A survey of formation energy and effective hole mass in crystals of space group Cm

For 6 crystals of space group Cm, the formation energy and effective hole mass were calculated with PBEsol, using CP2K 2026.2. The results are collected in the table that follows.

| crystal | formation energy (eV/atom) | hole mass (mₑ) |
|---|---|---|
| B4Sb2AsP | 0.1832 | 0.2 |
| Y3ScGaInN6 | -1.2358 | 0.5 |
| Ag10P2S8ICl3 | -0.2908 | 1.1 |
| Ag10P2S8I3Cl | -0.2528 | 1.1 |
| Al2GaInO6 | -2.3437 | 3.5 |
| KYCd2Cl8 | -1.5839 | 3.9 |

Broadly speaking, effective hole mass and formation energy move in opposite directions in this table. One departure from the rule concerns Ag10P2S8I3Cl and Y3ScGaInN6. Although Ag10P2S8I3Cl has the larger effective hole mass (1.1 mₑ, compared with 0.5 mₑ), its formation energy of -0.2528 eV/atom is higher than the -1.2358 eV/atom of Y3ScGaInN6. A mean formation energy of -0.1201 eV/atom is found for the 3 entries that contain phosphorus, compared with -1.7211 eV/atom for the rest. The highest formation energy in the table belongs to B4Sb2AsP (0.1832 eV/atom), the lowest to Al2GaInO6 (-2.3437 eV/atom).